Calculated lattice parameter a, density and formation energy of 6 crystals of space group P6_3/m that contain oxygen. Method MACE-MPA-0+D3(BJ), program MACE. Mean atomic mass comes from the formula alone.

```
crystal	a (Å)	density (g/cm³)	mean atomic mass (u)	formation energy (eV/atom)
Si3As2O9	6.886	3.25	27	-2.391
La2Si3O9	6.789	4.17	36	-3.333
Si3Bi2O9	6.818	5.53	46	-2.490
Si3Sb2O9	6.916	4.04	34	-2.485
Ge3Sb2O9	7.091	4.70	43	-1.740
SiP2O7	4.728	2.87	20	-2.519
```

The largest lattice parameter a belongs to Ge3Sb2O9 at 7.091 Å, the smallest lattice parameter a to SiP2O7 at 4.728 Å. Where formation energy is higher, lattice parameter a is mostly larger as well. For Si3As2O9 the formation energy is higher than for Si3Sb2O9 (-2.391 eV/atom, -2.485 eV/atom), but the lattice parameter a is smaller (6.886 Å, 6.916 Å). Lattice parameter a goes up and down along Si3As2O9 6.886 Å, Si3Sb2O9 6.916 Å, Si3Bi2O9 6.818 Å, where one element moves down its group. Si3Bi2O9 and SiP2O7 have nearly the same formation energy (-2.490 eV/atom, -2.519 eV/atom) but clearly different lattice parameter a (6.818 Å, 4.728 Å).